The table below lists the density, band gap and volume per atom of 8 crystals of three elements, calculated with r2SCAN+D4 in VASP 6.6.1.

```
crystal   structure  density (g/cm³)  band gap (eV)  volume per atom (Å³)
NaMgSb       P4/nmm              3.5            1.5                  27.0
AlGa2P3        P3m1              3.6            1.9                  20.1
GaAlSb2       P-4m2              4.9            0.7                  28.9
Mg2SbTe2   P6_3/mmc              5.0            0.0                  28.3
MgHgTe2        P3m1              5.8            0.6                  34.2
CdHg4Se5      I-4m2              7.4            0.0                  29.2
Bi2Te2Se       R-3m              7.5            0.6                  33.3
ZnCdO2       P4/mmm              7.5            0.0                  11.6
```

As a general tendency, a higher density goes with a smaller band gap in this table. One exception: Bi2Te2Se has the higher density (7.5 g/cm³ against 5.0 g/cm³ for Mg2SbTe2), yet its band gap (0.6 eV) is larger than that of Mg2SbTe2 (0.0 eV).